Calculated lattice parameter b and maximum atomic spin moment for crystals of space group Cmm2 that contain boron

Here you will find 7 crystals of space group Cmm2 that contain boron, each with its lattice parameter b and maximum atomic spin moment as calculated in VASP at the PBEsol level.

| crystal | b (Å) | max. spin moment of an atom (μB) |
|---|---|---|
| MnFe2PtB2 | 7.47 | 2.122 |
| VFe7B4 | 7.16 | 1.695 |
| Fe7NiB4 | 7.03 | 1.864 |
| Fe7CoB4 | 7.02 | 1.810 |
| MnFe2PdB2 | 7.35 | 2.038 |
| MnFe2NiB2 | 7.15 | 1.615 |
| MnCdB4H16 | 8.22 | 4.298 |

MnCdB4H16 has the largest lattice parameter b in the table, at 8.22 Å, and Fe7CoB4 the smallest, at 7.02 Å. The maximum atomic spin moment mostly rises along with the lattice parameter b. VFe7B4 does not fit this tendency. Its lattice parameter b is larger than that of Fe7NiB4 (7.16 Å against 7.03 Å), yet its maximum atomic spin moment is smaller (1.695 μB against 1.864 μB). Likewise, MnFe2NiB2 does not follow the pattern relative to Fe7CoB4. Its lattice parameter b is larger (7.15 Å, compared with 7.02 Å for Fe7CoB4), and yet its maximum atomic spin moment of 1.615 μB is smaller than the value of 1.810 μB for Fe7CoB4. In the series MnFe2NiB2 7.15 Å, MnFe2PdB2 7.35 Å, MnFe2PtB2 7.47 Å, only one element changes, moving down its group, and the lattice parameter b goes up at every step. Splitting the table helps here: 4 crystals contain manganese, with a mean lattice parameter b of 7.55 Å, against 7.07 Å for the others. Calculations of this kind do not show whether all of these crystals can actually be made, and some of them exist only on paper.